For 8 crystals that contain phosphorus, the band gap, elastic constant C12, mean nearest-neighbour distance and density were computed with VASP using PBEsol. The values are collected in the table below.

\begin{tabular}{lrrrr}
\hline
crystal & band gap (eV) & C12 (GPa) & mean nearest-neighbour distance (Å) & density (g/cm³) \\
\hline
RbPF6 (R-3) & 7.243 & 6.61 & 1.7974 & 3.30 \\
BaSnP2O8 (P-3m1) & 3.413 & 76.41 & 1.6893 & 4.18 \\
HfRhP (half-Heusler) & 1.009 & 154.30 & 2.5502 & 10.16 \\
AgPO3 (Fd-3m) & 0.607 & 177.03 & 1.8537 & 6.42 \\
KPb2PCl2 (P-6m2) & 0.254 & 26.89 & 2.9924 & 5.46 \\
NbRuP (half-Heusler) & 0.172 & 182.26 & 2.5044 & 7.72 \\
AlGa3SbP3 (P3m1) & 0.000 & 55.71 & 2.3960 & 4.22 \\
Ga3P2N (P3m1) & 0.000 & 65.72 & 2.1529 & 4.62 \\
\hline
\end{tabular}

No crystal in the table exceeds NbRuP in elastic constant C12 (182.26 GPa), and none falls below RbPF6 (6.61 GPa). Broadly speaking, density and elastic constant C12 move together: the crystals whose density is higher mostly show a higher elastic constant C12. Counter to this trend, the density of KPb2PCl2 (5.46 g/cm³) is higher than that of BaSnP2O8 (4.18 g/cm³), and yet the elastic constant C12 of KPb2PCl2 (26.89 GPa) is lower than that of BaSnP2O8 (76.41 GPa).

In general, the band gaps from PBEsol come out smaller than measured values.